Calculated mean nearest-neighbour distance and effective electron mass of crystals of space group P-3m1

For 7 crystals of space group P-3m1, the mean nearest-neighbour distance and effective electron mass were calculated with LDA, using the unnamed code. The table collects the results.

| crystal | mean nearest-neighbour distance (Å) | electron mass (mₑ) |
|---|---|---|
| GaInN2 | 2.0489 | 0.10 |
| ScInN2 | 2.1303 | 0.19 |
| InAlN2 | 1.9977 | 0.21 |
| YAl2N3 | 2.1203 | 0.34 |
| Tl4GeSnF12 | 2.0930 | 0.62 |
| HfTl4SnF12 | 2.1455 | 0.69 |
| LaYO3 | 2.3130 | 1.05 |

- As a rule, though not without exceptions, a larger mean nearest-neighbour distance goes with a larger effective electron mass in this table.
- The tendency does not hold for ScInN2 and Tl4GeSnF12. The mean nearest-neighbour distance of ScInN2 is larger (2.1303 Å against 2.0930 Å), but its effective electron mass is smaller (0.19 mₑ against 0.62 mₑ).
- Of all entries, LaYO3 shows the largest mean nearest-neighbour distance and InAlN2 the smallest mean nearest-neighbour distance.